Calculated lattice parameter a, density, formation energy and maximum atomic spin moment for crystals of space group Fm-3m that contain oxygen

For 8 crystals of space group Fm-3m that contain oxygen, lattice parameter a, density, formation energy and maximum atomic spin moment were calculated with LDA, using VASP 6.6.1. The results are collected below.

| crystal | a (Å) | density (g/cm³) | formation energy (eV/atom) | max. spin moment of an atom (μB) |
|---|---|---|---|---|
| La2AlFeO6 | 7.4796 | 7.25 | -3.2591 | 0.86 |
| Sr2TiMnO6 | 7.5919 | 5.68 | -3.1479 | 2.50 |
| La2TiMnO6 | 7.6132 | 7.17 | -3.3411 | 1.19 |
| La2TiNiO6 | 7.6749 | 7.06 | -3.1778 | 1.47 |
| Sr2HfFeO6 | 7.7420 | 7.24 | -3.0983 | 1.62 |
| La2ScRuO6 | 7.8668 | 7.09 | -3.1366 | 0.24 |
| La2InRuO6 | 7.9733 | 7.73 | -2.4838 | 0.45 |
| La2RuBiO6 | 8.2500 | 8.09 | -2.1866 | 0.48 |

La2RuBiO6 and La2AlFeO6 mark the two ends of the range in lattice parameter a, with 8.2500 Å and 7.4796 Å. Crystals with larger lattice parameters a mostly have higher formation energies as well. La2TiMnO6 and La2AlFeO6 go against this. La2TiMnO6 has the larger lattice parameter a (7.6132 Å against 7.4796 Å), yet its formation energy, -3.3411 eV/atom, is lower than that of La2AlFeO6, -3.2591 eV/atom.